# The mean nearest-neighbour distance, density and formation energy of crystals of space group P-4m2 that contain arsenic from calculation

For 10 crystals of space group P-4m2 that contain arsenic, the mean nearest-neighbour distance, density and formation energy were computed with VASP using PBE. The values are collected in the table below. Only the mean atomic mass is independent of the calculations. It is obtained from the formula of each crystal.

| crystal | mean atomic mass (u) | mean nearest-neighbour distance (Å) | density (g/cm³) | formation energy (eV/atom) |
|---|---|---|---|---|
| Al2AsN | 36 | 2.10 | 3.72 | -0.57 |
| Al2AsP | 40 | 2.42 | 3.00 | -0.55 |
| GaAlAs2 | 62 | 2.48 | 4.32 | -0.41 |
| ZnGeAs2 | 72 | 2.47 | 5.08 | -0.14 |
| In2AsN | 80 | 2.36 | 5.98 | 0.13 |
| Ga6BiSbAs4 | 87 | 2.55 | 5.52 | -0.22 |
| Zr2AlAsTe2 | 90 | 2.85 | 6.51 | -0.84 |
| RbCd2Hg2As3 | 117 | 2.89 | 7.13 | -0.07 |
| InTlAs2 | 117 | 2.70 | 6.31 | -0.06 |
| Hf2AlAsTe2 | 119 | 2.82 | 8.46 | -0.71 |

A larger mean nearest-neighbour distance generally goes along with a higher mean atomic mass in this table. The tendency is not without exceptions. Thus GaAlAs2 has a larger mean nearest-neighbour distance than In2AsN (2.48 Å against 2.36 Å), yet its mean atomic mass is lower: 62 u compared with 80 u. No crystal in the table exceeds RbCd2Hg2As3 in mean nearest-neighbour distance (2.89 Å), and none falls below Al2AsN (2.10 Å).

PBE usually gives volumes slightly larger than measured, and so densities slightly too low.